For 12 crystals of space group P-3m1 that contain sulfur, the volume per atom and maximum zone-centre phonon frequency without LO shift were calculated with r2SCAN+rVV10, using the unnamed plane-wave code, and are collected in the following table.

```
crystal   volume per atom (Å³)  max. phonon at Γ, no LO shift (cm⁻¹)
Ga2CuS4                   19.6                                 444.7
W2SeS3                    18.7                                 436.7
Nb2SnS6                   20.7                                 391.0
NbSnS4                    21.3                                 383.0
TiSnS4                    21.3                                 379.0
Pt2SnS6                   20.1                                 368.4
PtSnS4                    21.0                                 363.3
NbPt3S8                   19.6                                 348.7
Hf3NbS8                   21.6                                 344.1
NbSn3S8                   22.7                                 340.8
In2Ge2S5                  22.0                                 327.1
HfSeS                     23.8                                 324.1
```

The maximum zone-centre phonon frequency without LO shift and the volume per atom broadly run in opposite directions: the crystals with a higher maximum zone-centre phonon frequency without LO shift mostly have a smaller volume per atom. Against this tendency, NbSnS4 has a higher maximum zone-centre phonon frequency without LO shift than NbPt3S8 (383.0 cm⁻¹ against 348.7 cm⁻¹) and still a larger volume per atom (21.3 Å³ against 19.6 Å³). The volume per atom is largest for HfSeS (23.8 Å³) and smallest for W2SeS3 (18.7 Å³).